The table lists 10 single layers. For each one it gives the electron affinity, band gap and ionisation energy. All values were calculated with LAK in VASP. Before these calculations, the structures were relaxed with a different method, r2SCAN+D3(BJ).

| crystal | electron affinity (eV) | band gap (eV) | ionisation energy (eV) |
|---|---|---|---|
| ZrSn3Se8 | 5.60 | 0.84 | 6.44 |
| ZrPtSn2Se8 | 5.31 | 0.82 | 6.13 |
| ZrSeS | 5.19 | 1.09 | 6.28 |
| HfS2 | 4.94 | 1.92 | 6.86 |
| BiIO | 4.46 | 2.11 | 6.57 |
| MoS2 | 4.35 | 1.82 | 6.16 |
| Sb4Te5Se | 4.01 | 0.81 | 4.83 |
| InBr3 | 3.83 | 3.89 | 7.73 |
| SiP | 3.73 | 2.44 | 6.16 |
| GaSe | 3.18 | 2.93 | 6.11 |

Of all crystals in the table, ZrSn3Se8 has the largest electron affinity (5.60 eV). GaSe has the smallest electron affinity (3.18 eV). Compare the electron affinity and band gap columns. Mostly, where the electron affinity is larger, the band gap is smaller. Compare ZrSeS (electron affinity 5.19 eV, band gap 1.09 eV) with Sb4Te5Se (electron affinity 4.01 eV, band gap 0.81 eV). ZrSeS has the larger electron affinity, yet the larger band gap. Of the crystals listed, 3 contain zirconium. Their electron affinity averages 5.37 eV, against 4.07 eV for the others.